# Computed values of band gap, mean nearest-neighbour distance and density in crystals of three elements

The workflow computed band gap, mean nearest-neighbour distance and density for 8 crystals of three elements. It used PBEsol+D3(BJ) as the method and Quantum ESPRESSO 7.5 as the program. The results are collected in the following table. Mean atomic masses are taken from the chemical formulas. They are not outputs of the calculations.

| crystal | structure | mean atomic mass (u) | band gap (eV) | mean nearest-neighbour distance (Å) | density (g/cm³) |
|---|---|---|---|---|---|
| B2PN | Cm | 17 | 0.000 | 1.605 | 2.927 |
| Al2AsP | P3m1 | 40 | 1.559 | 2.374 | 3.149 |
| GaAlP2 | P-4m2 | 40 | 1.415 | 2.341 | 3.331 |
| GaAlAs2 | P-4m2 | 62 | 1.088 | 2.433 | 4.615 |
| GaAlN2 | P-4m2 | 31 | 2.894 | 1.899 | 4.815 |
| GaAlSb2 | P-4m2 | 85 | 0.480 | 2.626 | 5.055 |
| Zn4Se3S | P-43m | 66 | 1.519 | 2.350 | 5.287 |
| SrGeO3 | cubic perovskite | 42 | 0.478 | 2.047 | 6.397 |

Sorting by mean nearest-neighbour distance gives a rough picture of the mean atomic mass. Crystals with a larger mean nearest-neighbour distance mostly also have a higher mean atomic mass. The tendency does not hold for every pair. For Al2AsP, the mean nearest-neighbour distance is larger than for SrGeO3 (2.374 Å and 2.047 Å), but the mean atomic mass is lower (40 u and 42 u). The mean nearest-neighbour distance is largest for GaAlSb2 (2.626 Å) and smallest for B2PN (1.605 Å).